This table holds calculated mean nearest-neighbour distance, work function and surface energy for 18 films with (110) faces. The method was r2SCAN, and the program was the unnamed code.

| crystal | crystal structure | film | mean nearest-neighbour distance (Å) | work function (eV) | surface energy (J/m²) |
|---|---|---|---|---|---|
| La2GaIn(110) | P4/mmm | 5.4 Å | 3.30 | 2.8 | 0.832 |
| Nb8Au(110) | I4/mmm | 6.8 Å | 2.79 | 4.5 | 2.666 |
| ZrRu(110) | CsCl type | 18.3 Å | 2.77 | 4.2 | 2.262 |
| YNiBi(110) | half-Heusler | 11.3 Å | 2.70 | 3.6 | 1.214 |
| Ag4TeSe5(110) | I4/m | 12.3 Å | 2.68 | 5.0 | 0.411 |
| Pt(110) | fcc | 9.7 Å | 2.68 | 5.2 | 2.049 |
| Li7Sn2(110) | Cmmm | 11.9 Å | 2.67 | 3.8 | 1.059 |
| Zn2AuPd(110) | Heusler | 8.8 Å | 2.62 | 4.8 | 1.091 |
| CuPd(110) | CsCl type | 14.7 Å | 2.57 | 5.0 | 1.633 |
| NiW(110) | P4/mmm | 9.4 Å | 2.55 | 4.4 | 3.013 |
| LiNi2Sn(110) | Heusler | 4.2 Å | 2.50 | 3.8 | 0.934 |
| NbP(110) | I4_1md | 7.0 Å | 2.46 | 3.9 | 2.279 |
| AlNiCu2(110) | F-43m | 8.1 Å | 2.43 | 4.8 | 1.759 |
| Zr2AsN(110) | P4/mmm | 7.6 Å | 2.35 | 3.4 | 0.031 |
| TiCo2Hg(110) | Heusler | 4.3 Å | 2.29 | 4.4 | 1.638 |
| ZrHfC2(110) | P4/mmm | 7.0 Å | 2.27 | 3.7 | 1.819 |
| InN(110) | rock salt | 11.5 Å | 2.27 | 4.5 | 1.833 |
| TaC(110) | rock salt | 4.7 Å | 2.17 | 4.1 | 3.648 |

Mean nearest-neighbour distance and surface energy show no clear relation in this table. Of all entries, La2GaIn(110) has the largest mean nearest-neighbour distance (3.30 Å) and TaC(110) the smallest (2.17 Å).